The table below lists the gap between filled and empty levels and maximum atomic spin moment of 6 point defects in crystals that contain oxygen, all calculated with LDA in Quantum ESPRESSO 7.5.

| crystal | crystal structure | defect | gap between filled and empty levels (eV) | max. spin moment of an atom (μB) |
|---|---|---|---|---|
| SiO2 | P4_32_12 | Si vacancy, cell of 23 atoms | 1.07 | 0.7 |
| Si2CO6 | C2 | 16.7% N | 0.28 | 0.4 |
| ZrO2 | Pca2_1 | 12.5% N | 0.27 | 0.6 |
| Li2NbBiO6 | R3 | Zr-doped, cell of 40 atoms | 0.00 | 0.1 |
| InCuO2 | P6_3/mmc | 6.25% N | 0.00 | 0.2 |
| Ga2O3 | R-3c | Ga vacancy, cell of 39 atoms | 0.00 | 0.3 |

Sorting the table by gap between filled and empty levels reveals a broad trend: crystals with a larger gap between filled and empty levels mostly have a larger maximum atomic spin moment too. One pair that goes against it is Si2CO6 with 16.7% N and ZrO2 with 12.5% N. Although Si2CO6 with 16.7% N has the larger gap between filled and empty levels, 0.28 eV compared with 0.27 eV, its maximum atomic spin moment of 0.4 μB is smaller than the 0.6 μB of ZrO2 with 12.5% N.